Using the unnamed code with HSE06, the maximum gap near the Fermi level, distance to the site's neighbours and change in volume per atom of 11 point defects in crystals that contain zinc were calculated, and they are listed in the following table.

| crystal | crystal structure | defect | max. gap near the Fermi level (eV) | mean distance to neighbours (Å) | change in volume (%) |
|---|---|---|---|---|---|
| ZnSiO3 | R-3 | 7.14% Sn | 5.56 | 2.01 | 2.16 |
| Ba2ZnAsN | P2_1/m | In-doped, cell of 40 atoms | 1.04 | 2.10 | 1.14 |
| Cu2ZnSnS4 | I-4 | Ru-doped, cell of 40 atoms | 0.92 | 2.33 | −0.26 |
| ZnAg2SnS4 | I-42m | Pb-doped, cell of 32 atoms | 0.95 | 2.51 | 0.71 |
| InGaZnO4 | R3m | Mn-doped, cell of 28 atoms | 1.68 | 2.06 | 0.85 |
| ZnTe | zinc blende | 6.25% Cd | 2.09 | 2.81 | 1.25 |
| TiZnO3 | R-3 | 12.5% Cd | 4.83 | 2.26 | 1.82 |
| Zn3P2 | P4_2/nmc | Cd-doped, cell of 40 atoms | 1.14 | 2.60 | 1.30 |
| ZnS | P6_3mc | Ge-doped, cell of 36 atoms | 2.06 | 2.58 | 1.96 |
| ZnGeO3 | R3c | Ga-doped, cell of 40 atoms | 3.18 | 1.94 | 2.02 |
| ZnWO4 | P2/c | Cd-doped, cell of 24 atoms | 4.55 | 2.25 | 3.76 |

The largest change in volume per atom belongs to Cd-doped ZnWO4, at 3.76 %, while Ru-doped Cu2ZnSnS4 has the smallest, at −0.26 %. The change in volume per atom and the maximum gap near the Fermi level tend to rise together: a larger change in volume per atom usually goes with a larger maximum gap near the Fermi level. The tendency does not hold for Ga-doped ZnGeO3 and TiZnO3 with 12.5% Cd. Although the change in volume per atom of Ga-doped ZnGeO3 is larger (2.02 % against 1.82 %), its maximum gap near the Fermi level is smaller (3.18 eV against 4.83 eV). Taking the 5 crystals that contain oxygen separately, their mean change in volume per atom is 2.12 %, compared with 1.02 % for the remaining crystals.